### Computed maximum atomic spin moment and degree of spin polarisation near the Fermi level in crystals of space group R-3m that contain palladium

Each of the 7 crystals of space group R-3m that contain palladium below was calculated with PBE in VASP, and the table gives the resulting maximum atomic spin moment and degree of spin polarisation near the Fermi level.

```
crystal,max. spin moment of an atom (μB),degree of spin polarisation (%)
Fe4Pd,2.74,66
Co3Pd3Sn2,1.71,59
Ni3Pd2,0.78,77
Fe3Pd2,2.97,71
Ni4Pd,0.72,78
Co2Ni4Pd,1.80,75
FePd4,3.05,26
```

Of the crystals in the table, FePd4 has the largest maximum atomic spin moment, 3.05 μB, and Ni4Pd the smallest, 0.72 μB. Crystals with a larger maximum atomic spin moment mostly have a lower degree of spin polarisation near the Fermi level, though not in every case. This does not hold for Fe3Pd2 against Co3Pd3Sn2. With 2.97 μB its maximum atomic spin moment is larger than the 1.71 μB of Co3Pd3Sn2, but its degree of spin polarisation near the Fermi level is higher: 71 % compared with 59 %. The 3 crystals that contain iron have a mean maximum atomic spin moment of 2.92 μB, the others one of 1.25 μB.